### Computed values for crystals of space group P31m that contain nitrogen: density, minimum direct gap and lattice parameter c

The table lists the density, minimum direct gap and lattice parameter c of 7 crystals of space group P31m that contain nitrogen. The values were calculated with PBE in ABINIT 10.8.3. The column for mean atomic mass is taken from the formula of each crystal. It is not a calculated result.

```
crystal     density (g/cm³)  minimum direct gap (eV)  mean atomic mass (u)   c (Å)
AlIn5N6               6.302                    0.225                 57.09  5.6621
AlGa5N6               5.484                    2.121                 38.30  5.2149
Al3Ga2InN6            4.896                    2.041                 34.94  5.2444
Al5InN6               4.045                    2.938                 27.81  5.1489
Al5GaN6               3.693                    3.635                 24.06  5.0603
Sc5AlN6               3.579                    0.770                 27.98  4.5028
AlB5N6                3.440                    5.212                 13.76  4.3249
```

Among these crystals, the lattice parameter c is largest for AlIn5N6 and smallest for AlB5N6. The values are 5.6621 Å and 4.3249 Å. The table shows a tendency. The higher the density, the larger the lattice parameter c, in most cases. The tendency does not hold for AlGa5N6 and Al3Ga2InN6. The density of AlGa5N6 is higher: 5.484 g/cm³ against 4.896 g/cm³. But its lattice parameter c is smaller: 5.2149 Å against 5.2444 Å. The 3 crystals that contain indium have a mean lattice parameter c of 5.3518 Å. The others have a mean of 4.7757 Å.